The density of states near the Fermi level, distance to the site's neighbours, change in volume per atom and maximum atomic spin moment shown here for 9 point defects in crystals that contain iron come from r2SCAN calculations run in the unnamed code.

```
crystal     crystal structure                      defect  DOS within 0.4 eV of the Fermi level (states/eV per atom)  mean distance to neighbours (Å)  change in volume (%)  max. spin moment of an atom (μB)
FePd4                    R-3m                    14.3% Cr                                                        1.0                           2.7174                  0.44                              3.31
AlFe3                   Fm-3m                      25% Pb                                                        0.7                           2.6421                  5.17                              2.75
Mn2Fe3Ni7                Fmmm                    4.76% Ag                                                        0.6                           2.6311                  1.81                              3.60
MnAl2FeRh4             P4/mmm  Co-doped, cell of 32 atoms                                                        0.2                           2.5919                 -0.56                              3.92
FeCoNi                   P3m1  Pt-doped, cell of 27 atoms                                                        0.9                           2.5566                  1.54                              2.91
FeCo4Ni4               I4/mmm  Pd-doped, cell of 27 atoms                                                        0.9                           2.5310                  1.85                              3.04
MnFe2NiB2                Fmm2  Cu-doped, cell of 36 atoms                                                        0.5                           2.5293                  0.33                              2.90
Fe2Co3Ge                P-3m1  Cr-doped, cell of 36 atoms                                                        0.3                           2.5255                 -0.04                              3.17
Fe2B                   I4/mcm   C-doped, cell of 24 atoms                                                        0.5                           2.1709                 -0.37                              2.52
```

On the whole, a higher density of states near the Fermi level goes along with a larger change in volume per atom in this table. Not every pair fits. The density of states near the Fermi level of FePd4 with 14.3% Cr is higher than that of AlFe3 with 25% Pb (1.0 states/eV per atom against 0.7 states/eV per atom), and still the change in volume per atom of FePd4 with 14.3% Cr is smaller (0.44 % against 5.17 %). The largest change in volume per atom in the table belongs to AlFe3 with 25% Pb, at 5.17 %, and the smallest change in volume per atom belongs to Co-doped MnAl2FeRh4, at -0.56 %.